Below are the Fermi velocity and maximum atomic spin moment of 9 crystals with the Heusler structure. They were calculated, not measured. The method was WC, and the program was GPAW 26.7.0. Structures were not relaxed in this step. They had been relaxed beforehand with PBEsol. Unlike the other columns, the mean atomic mass is fixed by the formula.

| crystal | mean Fermi velocity (×10⁵ m/s) | max. spin moment of an atom (μB) | mean atomic mass (u) |
|---|---|---|---|
| FeOs2Sn | 3.0 | 2.88 | 139 |
| FePd2Pt | 3.0 | 3.14 | 116 |
| HfCo2Sn | 3.3 | 1.01 | 104 |
| FeRu2Sn | 3.4 | 2.99 | 94 |
| Ni2CuAg | 2.0 | 0.15 | 72 |
| VCo2Sn | 1.5 | 1.01 | 72 |
| VNi2Sn | 2.0 | 0.59 | 72 |
| VFe2Sn | 1.4 | 0.57 | 70 |
| VMn2Sn | 2.3 | 0.74 | 70 |

The maximum atomic spin moment and the Fermi velocity tend to rise together. This holds for most, though not necessarily all, entries. FeOs2Sn and HfCo2Sn go against this tendency. FeOs2Sn has the larger maximum atomic spin moment, 2.88 μB against 1.01 μB. Yet its Fermi velocity is lower, 3.0 ×10⁵ m/s against 3.3 ×10⁵ m/s. The highest Fermi velocity in the table belongs to FeRu2Sn, with 3.4 ×10⁵ m/s. The lowest belongs to VFe2Sn, with 1.4 ×10⁵ m/s.